Below are 15 films that contain arsenic with their ionisation energy, surface energy and band gap, each calculated with PBE using SIESTA.

| crystal | crystal structure | film | ionisation energy (eV) | surface energy (J/m²) | band gap (eV) |
|---|---|---|---|---|---|
| Al5As2P3(11-20) | R3m | 5.9 Å | 5.269 | 0.906 | 0.32 |
| Ga3In2As5(100) | Imm2 | 6.3 Å | 4.878 | 0.563 | 0.49 |
| Ga2AsN(11-20) | P3m1 | 5.4 Å | 4.986 | 0.333 | 0.54 |
| Al4Sb2AsP(11-20) | R3m | 10.5 Å | 4.840 | 0.556 | 0.57 |
| In5Sb4As(100) | I-4m2 | 9.3 Å | 4.492 | 0.379 | 0.68 |
| NiAs2O6(11-20) | P-31m | 4.9 Å | 6.822 | 0.972 | 0.69 |
| GaAs(110) | zinc blende | 16.3 Å | 4.803 | 0.606 | 0.79 |
| Al2AsP(11-20) | R3m | 9.9 Å | 5.359 | 0.828 | 0.88 |
| Ga3SbAs2(11-20) | P3m1 | 8.4 Å | 4.693 | 0.483 | 0.97 |
| BaCd2As2(10-11) | P-3m1 | 3.5 Å | 3.554 | 0.488 | 1.02 |
| CaLiAs(10-10) | P-62m | 18.6 Å | 2.412 | 1.010 | 1.09 |
| AlGaSbAs(11-20) | P3m1 | 8.5 Å | 4.955 | 0.440 | 1.18 |
| Al2GaAs3(100) | I-4m2 | 8.0 Å | 5.112 | 0.699 | 1.20 |
| NaBeAs(11-20) | P6_3/mmc | 5.7 Å | 4.378 | 1.011 | 1.21 |
| LiMnAsO4(100) | I-4 | 7.5 Å | 5.871 | 0.620 | 1.68 |

Knowing the band gap of a crystal here tells you little about its ionisation energy. With almost equal band gap (0.68 eV for In5Sb4As(100), 0.69 eV for NiAs2O6(11-20)), these two still differ clearly in ionisation energy: 4.492 eV against 6.822 eV. In this table, NiAs2O6(11-20) has the highest ionisation energy, at 6.822 eV, and CaLiAs(10-10) the lowest, at 2.412 eV.